# Results for crystals with the zinc-blende structure: density and lattice parameter a

This brief records the density and lattice parameter a calculated for 7 crystals with the zinc-blende structure. All values came from PBE+D3 calculations run in VASP 6.6.1.

\begin{tabular}{lrr}
\hline
crystal & density (g/cm³) & a (Å) \\
\hline
HgTe & 7.752 & 6.55 \\
GaSb & 5.411 & 6.17 \\
HgSe & 7.903 & 6.17 \\
InAs & 5.447 & 6.14 \\
HgS & 7.475 & 5.91 \\
GaAs & 5.165 & 5.71 \\
BeTe & 5.091 & 5.63 \\
\hline
\end{tabular}

The lattice parameter a was largest for HgTe, with 6.55 Å, and smallest for BeTe, with 5.63 Å. A larger lattice parameter a tended to go with a higher density.

An exception appeared between GaSb and HgS. The lattice parameter a was 6.17 Å for GaSb and 5.91 Å for HgS, but the density was 5.411 g/cm³ and 7.475 g/cm³, so the density of GaSb was lower. HgSe and InAs had nearly the same lattice parameter a (6.17 Å and 6.14 Å) but clearly different densities (7.903 g/cm³ and 5.447 g/cm³). For the 3 entries that contain mercury, the mean lattice parameter a came to 6.21 Å. For the others it came to 5.91 Å.